Table of lattice parameter a and density for crystals of space group P-62m that contain gallium

This table gives the lattice parameter a and density of 13 crystals of space group P-62m that contain gallium as calculated with MACE-MPA-0 in MACE 0.3.16.

```
crystal    a (Å)  density (g/cm³)
CrGaP     6.3172             6.28
TiGaP     6.7214             5.42
GdMgGa    7.3064             6.00
HfGaNi    6.8116            10.99
Zr6Ga2Co  7.6825             6.96
ThGaIr    7.2544            13.24
VGaP      6.5268             5.90
GaFe6Ge2  6.8592             8.06
GaAg2     7.7831             9.11
TaGaP     6.9600             9.85
Lu3Ga5Ni  6.7886             9.33
Ga2Ni6B   6.3639             8.50
GaBi5     6.1023            10.21
```

The lattice parameter a and the density show no clear relation in this table. GdMgGa and ThGaIr have nearly the same lattice parameter a, 7.3064 Å and 7.2544 Å, but clearly different density: 6.00 g/cm³ against 13.24 g/cm³. In the lattice parameter a column, the top value is found for GaAg2 and the bottom value for GaBi5, 7.7831 Å and 6.1023 Å respectively.